The formation energy, effective hole mass and effective electron mass of crystals of space group Cm

For 11 crystals of space group Cm we compute the formation energy, effective hole mass and effective electron mass with PBEsol, using VASP 6.6.1, and collect the results in the table below. The calculations do not produce the mean atomic mass. We obtain it from the formula. Whether every crystal considered here can be made lies beyond what such calculations show. A few exist only on paper.

| crystal | formation energy (eV/atom) | mean atomic mass (u) | hole mass (mₑ) | electron mass (mₑ) |
|---|---|---|---|---|
| AlIn4As3P2 | -0.2446 | 77.30 | 0.072 | 0.032 |
| Cd6Te2Se3S | -0.4957 | 99.89 | 0.165 | 0.052 |
| MgZn3Hg2Te6 | -0.3614 | 115.60 | 0.130 | 0.053 |
| AlGa7As6P2 | -0.3448 | 64.16 | 0.122 | 0.059 |
| AlGaIn3AsP4 | -0.2905 | 64.00 | 0.169 | 0.075 |
| Zn2Cd2Te3S | -0.4243 | 96.30 | 0.159 | 0.078 |
| Al4GaSb4As | -0.1475 | 73.96 | 0.148 | 0.209 |
| Zn2Be2Te3S | -0.4683 | 70.46 | 0.265 | 0.229 |
| ScAl2InN4 | -1.1044 | 33.72 | 1.329 | 0.261 |
| Sc2Zn2AlInO8 | -2.4221 | 35.03 | 0.837 | 0.281 |
| Sc2Ge2Te3Se2 | -0.7847 | 86.21 | 0.223 | 0.612 |

Crystals with a higher formation energy mostly have a smaller effective hole mass. Compare AlGaIn3AsP4 with MgZn3Hg2Te6. The formation energy of AlGaIn3AsP4 is higher (-0.2905 eV/atom against -0.3614 eV/atom), while its effective hole mass is larger (0.169 mₑ against 0.130 mₑ). For the formation energy, Al4GaSb4As marks the upper end of the table at -0.1475 eV/atom, and Sc2Zn2AlInO8 marks the lower end at -2.4221 eV/atom.